The values of maximum atomic spin moment and gap between filled and empty levels in this table are calculated, not measured. They come from PBEsol runs in VASP for 7 point defects in crystals that contain cobalt.

| crystal | crystal structure | defect | max. spin moment of an atom (μB) | gap between filled and empty levels (eV) |
|---|---|---|---|---|
| Li2NbCo3O8 | P6_3mc | V-doped, cell of 28 atoms | 1.03 | 0.000 |
| LiCoO2 | R-3m | Pb-doped, cell of 28 atoms | 0.15 | 0.000 |
| Na3In2CoO6 | C2/m | 16.7% N | 0.57 | 0.000 |
| Li2CoCl4 | Cmmm | Sb-doped, cell of 28 atoms | 2.34 | 0.019 |
| Li3VCo2O6 | C2/m | Li vacancy (site 1 of 2), cell of 23 atoms | 1.31 | 0.025 |
| Ti2CoNiO6 | R3 | Ti vacancy (site 2 of 2), cell of 39 atoms | 2.75 | 0.199 |
| LiCoPO4 | I-4 | P interstitial, cell of 36 atoms | 2.54 | 0.385 |

Where the maximum atomic spin moment is larger, the gap between filled and empty levels is mostly larger too. Sb-doped Li2CoCl4 and the Li vacancy in Li3VCo2O6 do not fit the tendency. The maximum atomic spin moment is 2.34 μB for Sb-doped Li2CoCl4 and 1.31 μB for the Li vacancy in Li3VCo2O6. The gap between filled and empty levels is 0.019 eV for Sb-doped Li2CoCl4 and 0.025 eV for the Li vacancy in Li3VCo2O6, so the gap between filled and empty levels of Sb-doped Li2CoCl4 is smaller. The largest maximum atomic spin moment here is 2.75 μB, for the Ti vacancy in Ti2CoNiO6. The smallest is 0.15 μB, for Pb-doped LiCoO2.